Calculated minimum direct gap and effective hole mass for 6 crystals of two elements. Method: revTPSS. Code: VASP 6.6.1. Before these runs, all structures were relaxed with r2SCAN. Mean atomic mass was taken from the chemical formula. No calculation involved.

| crystal | structure | minimum direct gap (eV) | hole mass (mₑ) | mean atomic mass (u) |
|---|---|---|---|---|
| InBr3 | R-3c | 1.340 | 0.69 | 88.63 |
| CdS | P6_3mc | 1.242 | 0.33 | 72.23 |
| InCl3 | R-3c | 2.350 | 1.10 | 55.29 |
| Nb2O5 | Pbam | 2.761 | 4.04 | 37.97 |
| Si15Ge | Amm2 | 0.643 | 0.22 | 30.87 |
| SiC | R3m | 2.791 | 0.62 | 20.05 |

The minimum direct gap of SiC is the largest here, 2.791 eV. That of Si15Ge is the smallest, 0.643 eV. Where the minimum direct gap is larger, the effective hole mass is mostly larger as well. Not all pairs follow. For SiC, minimum direct gap is 2.791 eV and effective hole mass is 0.62 mₑ. For InCl3, minimum direct gap is 2.350 eV and effective hole mass is 1.10 mₑ. So the larger minimum direct gap comes with the smaller effective hole mass here. Nb2O5 and SiC barely differ in minimum direct gap (2.761 eV, 2.791 eV). In effective hole mass they are well apart (4.04 mₑ, 0.62 mₑ).